**Table of elastic constant C13, transverse speed of sound, elastic constant C33 and elastic constant C11 for crystals that contain indium**

We calculated the elastic constant C13, transverse speed of sound, elastic constant C33 and elastic constant C11 of 12 crystals that contain indium. The method was PBEsol. The program was the unnamed code. The results are collected in the table below.

| crystal | C13 (GPa) | transverse speed of sound (km/s) | C33 (GPa) | C11 (GPa) |
|---|---|---|---|---|
| LiInS2 (I-42d) | 35.3 | 2.164 | 57.43 | 49 |
| LiInTe2 (R-3m) | 20.7 | 1.856 | 45.48 | 71 |
| InAu2SnSb (P3m1) | 71.1 | 0.794 | 83.61 | 83 |
| AlGa2In2Sb5 (R3m) | 26.6 | 2.131 | 91.22 | 83 |
| Al2GaIn2Sb5 (R3m) | 26.7 | 2.193 | 92.13 | 84 |
| ZnInAsTe (R3m) | 29.7 | 2.086 | 96.51 | 92 |
| ZnInAsSe (R3m) | 34.3 | 2.181 | 105.71 | 98 |
| In5As2P3 (I-4m2) | 48.7 | 2.408 | 87.42 | 108 |
| InCuAuSb (P3m1) | 65.7 | 1.807 | 172.05 | 126 |
| GaInS3 (R32) | 54.0 | 2.447 | 130.99 | 138 |
| Ga3InN4 (I4/mmm) | 154.8 | 4.121 | 345.87 | 320 |
| YSc3Al4In4N12 (P3m1) | 99.5 | 4.388 | 419.84 | 381 |

The elastic constant C13 and the elastic constant C11 tend to move together. Where the elastic constant C13 is higher, the elastic constant C11 is usually higher too. A few crystals may not follow this. Not every crystal follows this trend. Compare InAu2SnSb with ZnInAsSe. InAu2SnSb has the higher elastic constant C13 of the two, 71.1 GPa against 34.3 GPa. Yet its elastic constant C11 is lower, 83 GPa against 98 GPa. The elastic constant C13 is highest for Ga3InN4. Its value is 154.8 GPa. The elastic constant C13 is lowest for LiInTe2. Its value is 20.7 GPa.